Calculated transverse speed of sound and Young's modulus for crystals of four elements

Listed here are 9 crystals of four elements together with their transverse speed of sound and Young's modulus. The values were computed with PET-OMat-S in UPET.

```
crystal             transverse speed of sound (km/s)  Young's modulus (GPa)
Ti4AlSiC2 (P-6m2)                                5.2                  270.4
TaNbWSi6 (I4mm)                                  4.0                  317.8
Al2FeBiO6 (R3)                                   3.6                  221.3
Al3GaB2As6 (Cm)                                  3.4                  122.5
LaMnRuSi2 (I-4m2)                                3.2                  172.7
NiMoSiGe (Pmm2)                                  2.6                  140.0
FeCoNi3Pt3 (P-4m2)                               2.5                  221.4
PdPtSiGe (P2_1)                                  2.0                  106.1
AlNiPdBi (Pmn2_1)                                1.7                   79.8
```

The Young's modulus ranges from 79.8 GPa for AlNiPdBi to 317.8 GPa for TaNbWSi6. In general, the Young's modulus is higher where the transverse speed of sound is higher. Against the tendency, Al3GaB2As6 shows a higher transverse speed of sound than FeCoNi3Pt3 (3.4 km/s against 2.5 km/s) together with a lower Young's modulus (122.5 GPa against 221.4 GPa).